We calculated the minimum direct gaps of 11 crystals that contain bismuth. The method was HSE06@PBE, and the program was GPAW. Before these calculations, all structures had been relaxed with PBEsol. The mean atomic mass is not a calculated result. It follows directly from the chemical formula.

```
crystal,structure,mean atomic mass (u),minimum direct gap (eV)
AuBiO2,P3m1,109,2.1
Cs3BiSbBr9,P3m1,103,2.8
TaSn2BiO6,Amm2,72,3.2
K2TlBiCl6,Fm-3m,70,2.4
Sr2TaBiO6,Pmm2,66,3.2
NbBiO4,Cmmm,61,2.7
LiZr2BiS6,Pmm2,59,2.6
SrBiSbO6,P312,57,3.4
NaZr2BiO6,Pmm2,51,4.9
LaAl2BiO6,Fm-3m,50,3.8
LaAl2BiO6,I-42m,50,4.2
```

In this table, the mean atomic mass mostly falls as the minimum direct gap rises. A few crystals may depart from this. Compare TaSn2BiO6 with LiZr2BiS6. The minimum direct gap is 3.2 eV for TaSn2BiO6 and 2.6 eV for LiZr2BiS6. The mean atomic mass, however, is 72 u for TaSn2BiO6 and 59 u for LiZr2BiS6, so that of TaSn2BiO6 is higher. Of all crystals listed, NaZr2BiO6 has the largest minimum direct gap (4.9 eV). AuBiO2 has the smallest minimum direct gap (2.1 eV).